We calculated the effective electron mass, density and lattice parameter c of 6 crystals of space group C222 with vdW-DF-cx, using SIESTA 5.4.2, and collected the results in the table.

```json
[
  {"crystal": "Zn5TeSeS3", "electron mass (mₑ)": 0.13, "density (g/cm³)": 4.7, "c (Å)": 5.639},
  {"crystal": "Si2SnO6", "electron mass (mₑ)": 0.78, "density (g/cm³)": 3.1, "c (Å)": 5.883},
  {"crystal": "TiGe2O6", "electron mass (mₑ)": 1.71, "density (g/cm³)": 3.0, "c (Å)": 6.114},
  {"crystal": "Si2GeO6", "electron mass (mₑ)": 0.70, "density (g/cm³)": 2.8, "c (Å)": 5.706},
  {"crystal": "HfSi2O6", "electron mass (mₑ)": 0.56, "density (g/cm³)": 3.6, "c (Å)": 5.995},
  {"crystal": "Ti2GeO6", "electron mass (mₑ)": 3.01, "density (g/cm³)": 2.6, "c (Å)": 6.211}
]
```

Among these crystals, Zn5TeSeS3 has the smallest effective electron mass (0.13 mₑ) and Ti2GeO6 the largest (3.01 mₑ). Compare the density and effective electron mass columns: a higher density tends to go with a smaller effective electron mass.

An exception is Si2SnO6: its density is higher than that of Si2GeO6 (3.1 g/cm³ against 2.8 g/cm³), yet its effective electron mass is larger (0.78 mₑ against 0.70 mₑ). Take the 3 crystals that contain germanium. Their mean effective electron mass is 1.81 mₑ, against 0.49 mₑ for the others.